# Effective electron mass and volume per atom for crystals that contain phosphorus

Calculations with r2SCAN in the unnamed code gave the effective electron mass and volume per atom shown here. The set covers 19 crystals that contain phosphorus. Mean atomic mass comes from the formula, not from the calculations.

| crystal | structure | mean atomic mass (u) | electron mass (mₑ) | volume per atom (Å³) |
|---|---|---|---|---|
| SnPI | Cm | 92 | 0.21 | 32.13 |
| Ag3P | ReO3 type | 89 | 0.29 | 27.19 |
| In4AsP3 | P3m1 | 78 | 0.06 | 26.42 |
| Al3Ga2InSb4P2 | C2 | 74 | 0.11 | 26.86 |
| InP | wurtzite | 73 | 0.08 | 25.76 |
| ZnSnAsP | I2_12_12_1 | 72 | 0.06 | 23.90 |
| Ga4In4As3P5 | Amm2 | 70 | 0.07 | 23.84 |
| Ag5PS4 | Cmc2_1 | 70 | 0.35 | 20.40 |
| Ag5PS4Cl2 | Amm2 | 64 | 0.26 | 21.54 |
| AlGa2In3P6 | P31m | 58 | 0.16 | 22.99 |
| PbP2H5CI3 | Amm2 | 56 | 0.32 | 25.41 |
| MgCdSi2As2P2 | C2 | 51 | 0.42 | 22.29 |
| Na7Ag2P3 | C2/m | 39 | 0.30 | 36.69 |
| AlB3As2P2 | Fmm2 | 34 | 0.33 | 14.75 |
| CaSiP2 | I-42d | 33 | 0.53 | 21.65 |
| Ga3AsP2O12 | C2 | 30 | 0.56 | 13.14 |
| ScGaP2O8 | P-4 | 25 | 0.67 | 16.99 |
| Li3PS4 | I-42m | 23 | 1.14 | 19.54 |
| Na3PO4 | Pnma | 20 | 0.53 | 13.70 |

Among the 5 crystals that contain indium, the mean effective electron mass is 0.10 mₑ. Among the others it is 0.43 mₑ. A higher mean atomic mass usually goes with a smaller effective electron mass in this table.

Not all pairs follow the trend. Ag3P has a higher mean atomic mass than Ga4In4As3P5 (89 u vs. 70 u). Its effective electron mass is larger, though: 0.29 mₑ vs. 0.07 mₑ. SnPI and ZnSnAsP are another exception. SnPI has the higher mean atomic mass, 92 u against 72 u. Yet its effective electron mass is larger, 0.21 mₑ against 0.06 mₑ.

Calculations of this kind do not show whether all of these crystals can be made. Some of them exist only on paper.